For 9 crystals of space group I2_12_12_1 that contain phosphorus, we calculated the bulk modulus and lattice parameter b with PET-OMat-S, using UPET, and collect the results here.

| crystal | bulk modulus (GPa) | b (Å) |
|---|---|---|
| MgSnBiP | 37.6 | 6.42 |
| MgSnSbP | 41.6 | 6.34 |
| MgPbAsP | 42.3 | 6.16 |
| MgSnAsP | 48.8 | 6.08 |
| MgSiAsP | 63.9 | 5.90 |
| ZnGeSbP | 54.8 | 5.87 |
| AlGa3Sb2P2 | 57.3 | 5.86 |
| Al3AgAsPTe2 | 54.5 | 5.83 |
| GaBP2 | 107.9 | 5.13 |

Of all entries, GaBP2 has the highest bulk modulus, at 107.9 GPa, and MgSnBiP the lowest, at 37.6 GPa. Broadly, a higher bulk modulus goes with a smaller lattice parameter b in this set.

Compare MgSiAsP and Al3AgAsPTe2: MgSiAsP has the higher bulk modulus, 63.9 GPa against 54.5 GPa, yet its lattice parameter b of 5.90 Å is larger than the 5.83 Å found for Al3AgAsPTe2. The series MgSnAsP 48.8 GPa, MgSnSbP 41.6 GPa, MgSnBiP 37.6 GPa shows the bulk modulus going down at each step down the group.